For 6 point defects in crystals that contain selenium we calculated the density of states near the Fermi level, maximum shift of a host atom and defect formation energy with PBEsol, using VASP, and the results are collected in the following table.

| crystal | crystal structure | defect | DOS within 0.4 eV of the Fermi level (states/eV per atom) | max. shift of a host atom (Å) | defect formation energy (eV) |
|---|---|---|---|---|---|
| PtTeSe | P3m1 | Se-on-Te antisite, cell of 27 atoms | 0.3 | 0.05 | 0.061 |
| MnSe2 | Pa-3 | Mn vacancy, cell of 23 atoms | 0.7 | 0.07 | 1.144 |
| NiSe | R3m | Se vacancy, cell of 29 atoms | 0.6 | 0.13 | 2.190 |
| CdSnTeSe | R3m | Se vacancy, cell of 27 atoms | 0.3 | 0.23 | 2.041 |
| NiSe2 | Pa-3 | Ni-on-Se antisite, cell of 24 atoms | 0.7 | 0.27 | 1.139 |
| PdSe | NiAs type | Pd-on-Se antisite, cell of 36 atoms | 0.6 | 0.49 | 0.646 |

We see no clear link between the defect formation energy and the density of states near the Fermi level among these crystals. The defect energies are for neutral defects, with atoms exchanged with the pure elements.